Listed below are 9 point defects in crystals that contain nitrogen. For each, the maximum shift of a host atom and outward shift of the neighbours were calculated with PET-OMAD-S, using UPET 0.3.1.

| crystal | crystal structure | defect | max. shift of a host atom (Å) | mean outward shift of neighbours (Å) |
|---|---|---|---|---|
| Al4PN3 | P-43m | N-on-P antisite, cell of 64 atoms | 0.27 | -0.272 |
| TiTa2Nb2N5 | I4/mmm | N vacancy (next to 1 Nb, 4 Ta and 1 Ti), cell of 49 atoms | 0.13 | -0.110 |
| MoN | P6_3mc | Mo vacancy (site 1 of 2), cell of 31 atoms | 0.14 | 0.005 |
| TaNb4N5 | P-6m2 | N vacancy (site 2 of 3), cell of 39 atoms | 0.02 | 0.007 |
| ZrTiCN | R3m | N-on-C antisite, cell of 28 atoms | 0.03 | 0.013 |
| Zr2Hf3N5 | C2/m | N vacancy (next to 3 Hf and 3 Zr), cell of 29 atoms | 0.05 | 0.034 |
| Zr2Hf2N3 | R3m | N vacancy (next to 6 Zr), cell of 27 atoms | 0.06 | 0.046 |
| In4P3N | P-43m | N vacancy, cell of 31 atoms | 0.06 | 0.058 |
| AlGa3P2N2 | P3m1 | Ga vacancy (site 1 of 3), cell of 31 atoms | 0.44 | 0.131 |

The largest maximum shift of a host atom in the table belongs to the Ga vacancy in AlGa3P2N2, at 0.44 Å. The smallest belongs to the N vacancy in TaNb4N5, at 0.02 Å. In this table, the outward shift of the neighbours does not follow the maximum shift of a host atom in any clear way. The 3 crystals that contain phosphorus have a mean maximum shift of a host atom of 0.26 Å. The other crystals have a mean of 0.07 Å.